Calculated with PET-OMAD-S+D3(BJ) in UPET 0.3.1, the volume per atom, Young's modulus and transverse speed of sound of 12 crystals that contain bromine are collected in the table below.

```
crystal                volume per atom (Å³)  Young's modulus (GPa)  transverse speed of sound (km/s)
CuBr (zinc blende)                    21.02                     25                              1.24
LiBr (wurtzite)                       23.18                     14                              1.25
Cu4BrCl3 (P-43m)                      18.60                     24                              1.31
Cu4Br3Cl (P-43m)                      20.19                     27                              1.33
Cu2BrCl (P-4m2)                       19.38                     27                              1.35
LiBr (zinc blende)                    23.16                     16                              1.37
Cs4Pb4BrCl11 (Pm)                     30.87                     24                              1.38
Mg4AsBr3Cl2 (P-62m)                   25.21                     27                              1.77
LiBr (rock salt)                      18.68                     54                              2.41
SrCaAsBr (P4/mmm)                     27.04                     63                              2.43
Sr2Ca2AsPBr2 (I4/mmm)                 26.50                     71                              2.63
SrCaPBr (P4/mmm)                      26.03                     75                              2.80
```

Crystals with a higher Young's modulus mostly have a higher transverse speed of sound as well, though not in every case. Compare CuBr with LiBr (zinc blende). The Young's modulus of CuBr is higher (25 GPa against 16 GPa), yet its transverse speed of sound (1.24 km/s) is lower than that of LiBr (zinc blende) (1.37 km/s). Another departure from the trend involves Cu4Br3Cl and Cs4Pb4BrCl11. Although the Young's modulus of Cu4Br3Cl is higher (27 GPa versus 24 GPa), its transverse speed of sound of 1.33 km/s is lower than the value of 1.38 km/s for Cs4Pb4BrCl11.